Please find below the density and lattice parameter a of 6 crystals of space group P6_3/mcm that contain gallium, which I calculated with MACE-MPA-0 in MACE 0.3.16. I should add that the mean atomic mass comes from the formula, not from the calculations.

```
crystal   mean atomic mass (u)  density (g/cm³)   a (Å)
Hf5GaSn3                   146            11.71  8.6016
Ba6GaN5                     80             5.24  7.1028
Ti5Ga4                      58             5.95  7.8408
Sr6GaN5                     55             4.33  6.7235
Sc5Ga3                      54             4.22  8.1097
Ca6GaN5                     32             3.00  6.3088
```

There is a general tendency for the density to be higher where the lattice parameter a is larger. An exception can be seen in Sc5Ga3, whose lattice parameter a (8.1097 Å) is larger than that of Ba6GaN5 (7.1028 Å), while its density (4.22 g/cm³) is lower than that of Ba6GaN5 (5.24 g/cm³). In the series Ca6GaN5 6.3088 Å, Sr6GaN5 6.7235 Å, Ba6GaN5 7.1028 Å, where only one element changes down a group of the periodic table, the lattice parameter a rises at each step. The largest lattice parameter a belongs to Hf5GaSn3 (8.6016 Å), and the smallest lattice parameter a to Ca6GaN5 (6.3088 Å). Averaged over the 3 crystals that contain nitrogen, the lattice parameter a is 6.7117 Å. For the remaining crystals it is 8.1840 Å.